The values in this table come from PBEsol calculations in Quantum ESPRESSO and cover the elastic constant C11, shear modulus, bulk modulus and basal-plane phonon-limited electron mobility at 300 K of 13 crystals that contain zinc. For the mobility, the bands were fitted to HSE06 in VASP, and the electron–phonon couplings come from a GGA in Quantum ESPRESSO.

| crystal | C11 (GPa) | shear modulus (GPa) | bulk modulus (GPa) | basal-plane phonon-limited electron mobility at 300 K (cm²/(V s)) |
|---|---|---|---|---|
| Mg3ZnO4 (P4/mmm) | 322.74 | 109.1 | 164.28 | 251.86 |
| ZnBeS2 (P3m1) | 142.55 | 44.5 | 85.83 | 82.73 |
| MgZnO2 (R-3m) | 309.68 | 84.6 | 172.69 | 219.99 |
| MgZn2O3 (P3m1) | 214.23 | 41.0 | 137.38 | 208.03 |
| ZnSiN2 (R3m) | 336.97 | 93.0 | 187.05 | 923.77 |
| Zn2TeS (P3m1) | 97.36 | 26.7 | 60.57 | 424.17 |
| Zn2TeS (P-4m2) | 109.11 | 27.7 | 62.46 | 501.89 |
| ZnS (wurtzite) | 126.95 | 33.9 | 79.54 | 451.70 |
| Mg3ZnO4 (I4/mmm) | 283.15 | 109.3 | 165.60 | 255.90 |
| MgZnO2 (P-6m2) | 195.92 | 51.8 | 143.86 | 229.43 |
| MgZn2O3 (I-4m2) | 215.10 | 41.1 | 137.01 | 210.20 |
| MgZnO2 (P-4m2) | 213.70 | 42.0 | 132.53 | 190.47 |
| MgZnTe2 (P-4m2) | 70.10 | 16.1 | 43.25 | 681.35 |

ZnSiN2 has the highest basal-plane phonon-limited electron mobility at 300 K in the table, at 923.77 cm²/(V s), and ZnBeS2 the lowest, at 82.73 cm²/(V s). The shear modulus does not follow the basal-plane phonon-limited electron mobility at 300 K in any clear way here. Averaged over the 7 crystals that contain oxygen, the basal-plane phonon-limited electron mobility at 300 K is 223.70 cm²/(V s), compared with 510.94 cm²/(V s) for the rest.